**Maximum atomic spin moment and gap between filled and empty levels of point defects in crystals that contain nitrogen: calculated values**

This table contains 9 point defects in crystals that contain nitrogen. For each, the maximum atomic spin moment and gap between filled and empty levels were calculated with PBE in VASP 6.6.1. All calculations start from structures relaxed earlier with LDA.

```
crystal	crystal structure	defect	max. spin moment of an atom (μB)	gap between filled and empty levels (eV)
BN	–	Ge-doped, sheet, cell of 32 atoms	0.30	0.93
Si5GeN8	Pm	C-doped, cell of 42 atoms	0.36	0.89
InB2N3	–	N vacancy, sheet, cell of 23 atoms	0.29	0.72
Ge3N4	P6_3/m	N interstitial, cell of 29 atoms	0.53	0.57
ScAlN2	R3m	Si-doped, cell of 28 atoms	0.20	0.53
Si3Ge3N8	R3	N vacancy (next to 1 Ge and 2 Si), cell of 27 atoms	0.19	0.29
Sc2InN3	P-3m1	N interstitial, +3% biaxial strain in the (0001) plane, cell of 25 atoms	0.26	0.26
AlBN2	P-4m2	Al vacancy, −1.2% biaxial strain in the (001) plane, cell of 63 atoms	0.17	0.00
Sc2Al2InN5	R3m	Zn-doped, cell of 40 atoms	0.13	0.00
```

As a tendency, the crystals with the larger maximum atomic spin moments also have the larger gaps between filled and empty levels. Compared with Ge-doped BN, the N interstitial in Ge3N4 has a larger maximum atomic spin moment (0.53 μB against 0.30 μB) but a gap between filled and empty levels that is smaller (0.57 eV against 0.93 eV). This pair runs against the tendency. The maximum atomic spin moment ranges from 0.13 μB for Zn-doped Sc2Al2InN5 to 0.53 μB for the N interstitial in Ge3N4.